For 9 crystals of three elements we calculated the minimum direct gap and effective electron mass with optB88-vdW, using VASP, and the results are collected in the following table. All structures used here had first been relaxed with PBE.

\begin{tabular}{lrrr}
\hline
crystal & structure & minimum direct gap (eV) & electron mass (mₑ) \\
\hline
NbBiO5 & Cc & 0.684 & 0.72 \\
ZrGeO4 & P-4m2 & 0.994 & 0.26 \\
NbAsO5 & Cc & 1.919 & 0.78 \\
NbSbO5 & Cc & 2.055 & 0.79 \\
SnSiO4 & I4\_1md & 2.187 & 0.27 \\
ZrGe3O8 & P-4m2 & 2.450 & 0.37 \\
HfSiO4 & I4\_1md & 3.238 & 0.51 \\
Zr2GeO6 & C222 & 4.466 & 0.68 \\
Na2WO4 & Cmcm & 4.586 & 0.66 \\
\hline
\end{tabular}

In this table the effective electron mass and the minimum direct gap are not related in any clear way. The series NbAsO5 0.78 mₑ, NbSbO5 0.79 mₑ, NbBiO5 0.72 mₑ swaps one element for the next one down its group, and the effective electron mass goes up at some steps and down at others.